**Point defects in crystals that contain lanthanum: gap between filled and empty levels and defect formation energy**

Below are gap between filled and empty levels and defect formation energy for 18 point defects in crystals that contain lanthanum, as obtained from calculations with PBE in CP2K 2026.2.

```
crystal,crystal structure,defect,gap between filled and empty levels (eV),defect formation energy (eV)
LaYO3,P3m1,"Y-on-La antisite (site 2 of 3), cell of 45 atoms",3.91,-0.55
LaY2ScO6,R3,"Sc-on-Y antisite (site 2 of 2), cell of 40 atoms",4.25,-0.13
LaAlSi,I4_1md,"Si-on-Al antisite, cell of 30 atoms",0.00,0.36
KLaTe2,R-3m,"K interstitial, cell of 29 atoms",0.00,1.07
LaPd3Se4,Pm-3n,"Pd-on-Se antisite, cell of 32 atoms",0.00,2.02
CsLaZnTe3,Cmcm,"Cs vacancy, cell of 35 atoms",0.00,2.99
LaScTa2O8,Cm,"Cu interstitial, cell of 25 atoms",0.00,3.15
LaCl3,P6_3/m,"H interstitial, cell of 25 atoms",0.00,3.38
La2Se2S,P-6m2,"La vacancy (3-fold site), cell of 34 atoms",0.00,5.29
LaScNb2O8,I-4,"O vacancy (site 2 of 2), cell of 23 atoms",0.82,5.33
LaYNb2O8,C2,"O vacancy (site 1 of 4), cell of 23 atoms",0.88,5.62
La3NbO7,Cmcm,"O vacancy (next to 2 Nb), cell of 43 atoms",0.54,5.83
La2Lu2Y2O9,P3m1,"O vacancy (next to 3 La, 3 Lu and 6 O), cell of 44 atoms",1.18,6.11
La2LuYO6,P3m1,"O vacancy (next to 3 La and 1 Y), cell of 29 atoms",0.75,6.45
LaYTa2O8,P2,"O vacancy (site 2 of 4), cell of 23 atoms",1.09,6.59
LaYAl2O6,R32,"La vacancy, cell of 39 atoms",0.00,12.28
La2O3,P-3m1,"La interstitial, +2% biaxial strain in the (0001) plane, cell of 31 atoms",0.00,13.30
LaTaO4,P2_1/c,"Ta vacancy, cell of 23 atoms",0.94,14.04
```

The Ta vacancy in LaTaO4 has the highest defect formation energy, at 14.04 eV. The Y-on-La antisite in LaYO3 has the lowest, at -0.55 eV. Sorting the entries by gap between filled and empty levels does not produce any clear trend in defect formation energy. The mean defect formation energy is 6.50 eV among the 12 crystals that contain oxygen and 2.52 eV among the rest. The energies below are for neutral defects and assume that atoms are exchanged with the pure elements.